Gap between filled and empty levels and maximum atomic spin moment of point defects in crystals that contain silicon

The table below lists the gap between filled and empty levels and maximum atomic spin moment of 6 point defects in crystals that contain silicon, and every value in it was calculated with LDA in GPAW 26.7.0. Before these calculations, the crystal structures had already been relaxed with a different method, PBE.

| crystal | crystal structure | defect | gap between filled and empty levels (eV) | max. spin moment of an atom (μB) |
|---|---|---|---|---|
| Hf2SiGeO8 | I-4 | Nb-doped, cell of 24 atoms | 0.56 | 0.711 |
| Si5GeN8 | I-4 | C-doped, cell of 28 atoms | 0.55 | 0.225 |
| SiO2 | P4_2/mnm | N-doped, −3.6% biaxial strain in the (001) plane, cell of 24 atoms | 0.34 | 0.283 |
| Si2GeN4 | I-42d | 25% In | 0.00 | 0.085 |
| ZrHfSi2O8 | I-4m2 | 25% B | 0.00 | 0.133 |
| HfSiC2 | R3m | Y-doped, +2.25% biaxial strain in the (0001) plane, cell of 28 atoms | 0.00 | 0.189 |

The gap between filled and empty levels and the maximum atomic spin moment generally go up together here: where the gap between filled and empty levels is larger, the maximum atomic spin moment is usually larger too. The comparison of C-doped Si5GeN8 with N-doped SiO2 goes against the trend. Although C-doped Si5GeN8 has the larger gap between filled and empty levels of the two, 0.55 eV rather than 0.34 eV, its maximum atomic spin moment is smaller: 0.225 μB against 0.283 μB.

It can also help to split the table into groups. The 3 crystals that contain germanium have a mean gap between filled and empty levels of 0.37 eV, while the rest have a mean of 0.11 eV. A similar gap between filled and empty levels does not guarantee a similar maximum atomic spin moment, as Nb-doped Hf2SiGeO8 and C-doped Si5GeN8 show. With 0.56 eV and 0.55 eV, their gap between filled and empty levels hardly differs, but the maximum atomic spin moment is 0.711 μB and 0.225 μB respectively.